Net spin moment per atom and density of states near the Fermi level in crystals of two elements from calculations

I calculated the net spin moment per atom and density of states near the Fermi level of 15 crystals of two elements with PBE. The program used was VASP 6.6.1. The results are collected in the table.

| crystal | structure | net moment per atom (μB) | DOS within 0.2 eV of the Fermi level (states/eV per atom) |
|---|---|---|---|
| Ti3Mo | Fm-3m | 0.53 | 1.7 |
| NdPt5 | P6/mmm | 0.53 | 1.7 |
| CoRh | C2/m | 1.06 | 1.6 |
| CoRu2 | CdI2 type | 0.42 | 1.5 |
| Ni3Sb | R-3m | 0.20 | 1.4 |
| NiPt | I4_1/amd | 0.54 | 1.4 |
| CoIr | Pm | 0.86 | 1.3 |
| Fe2Ni | P-3m1 | 1.97 | 1.2 |
| NiO | P6_3/mmc | 0.83 | 1.1 |
| FeCo3 | Cu3Au type | 1.86 | 1.0 |
| AlCo3 | Immm | 1.08 | 1.0 |
| Fe2Ni3 | C2/m | 1.41 | 1.0 |
| Co7Cu | Cmm2 | 1.41 | 1.0 |
| NbCo | CsCl type | 0.88 | 0.7 |
| GaFe3 | Cu3Au type | 1.75 | 0.5 |

CoRh and AlCo3 have nearly the same net spin moment per atom, 1.06 μB and 1.08 μB. Their density of states near the Fermi level, however, is clearly different: 1.6 states/eV per atom against 1.0 states/eV per atom. The columns for net spin moment per atom and density of states near the Fermi level show a trend. The density of states near the Fermi level mostly decreases as the net spin moment per atom increases. Comparing Fe2Ni and NbCo shows an exception. The net spin moment per atom is larger for Fe2Ni (1.97 μB) than for NbCo (0.88 μB). The density of states near the Fermi level, however, is higher for Fe2Ni (1.2 states/eV per atom) than for NbCo (0.7 states/eV per atom). Another case is CoRh compared with NiO. Here CoRh has 1.06 μB for the net spin moment per atom and NiO has 0.83 μB. For the density of states near the Fermi level, the value of CoRh is 1.6 states/eV per atom and that of NiO is 1.1 states/eV per atom. This means that CoRh has the larger net spin moment per atom but a higher density of states near the Fermi level. I split the table into two groups. The 4 crystals that contain iron have a mean density of states near the Fermi level of 0.9 states/eV per atom. For the rest, the mean is 1.3 states/eV per atom.